The volume per atom and lattice parameter c of 18 crystals of space group Cm were obtained from HISS calculations performed with the unnamed code and are collected in the table.

| crystal | volume per atom (Å³) | c (Å) |
|---|---|---|
| B4AsP3 | 11.93 | 5.57 |
| B2AsP | 12.40 | 5.64 |
| B4As3P | 12.89 | 5.72 |
| LaY3O6 | 14.14 | 6.57 |
| La3YO6 | 15.58 | 6.65 |
| Ga2AsN | 15.89 | 5.80 |
| ZnAlCuSe3 | 22.08 | 5.64 |
| ZnGaCuSe3 | 22.15 | 5.65 |
| CdCu2PbTeS3 | 23.85 | 6.98 |
| ZnInCuSe3 | 23.92 | 5.75 |
| ScZnCuSe3 | 24.02 | 5.75 |
| CdAu2PbTeS3 | 26.53 | 7.38 |
| CdAg2PbTeS3 | 27.14 | 7.46 |
| Zn3In3AsP2Te3 | 27.22 | 7.39 |
| Zn3In3As2PTe3 | 27.72 | 7.43 |
| HgCdSe2 | 28.68 | 7.49 |
| AlGa2Cd3Bi3Te3 | 32.95 | 7.92 |
| Al2GaCd3Bi3Te3 | 32.96 | 7.91 |

Of all entries, Al2GaCd3Bi3Te3 has the largest volume per atom and B4AsP3 the smallest, with 32.96 Å³ and 11.93 Å³ respectively. Crystals with a larger lattice parameter c tend to have a larger volume per atom as well. A departure from this tendency is seen for LaY3O6 and ZnGaCuSe3. Although the lattice parameter c of LaY3O6 (6.57 Å) is larger than that of ZnGaCuSe3 (5.65 Å), its volume per atom is smaller, at 14.14 Å³ against 22.15 Å³. A further exception is observed for La3YO6 and ZnInCuSe3: the lattice parameter c of La3YO6 is larger (6.65 Å against 5.75 Å), but its volume per atom is smaller than that of ZnInCuSe3 (15.58 Å³ against 23.92 Å³).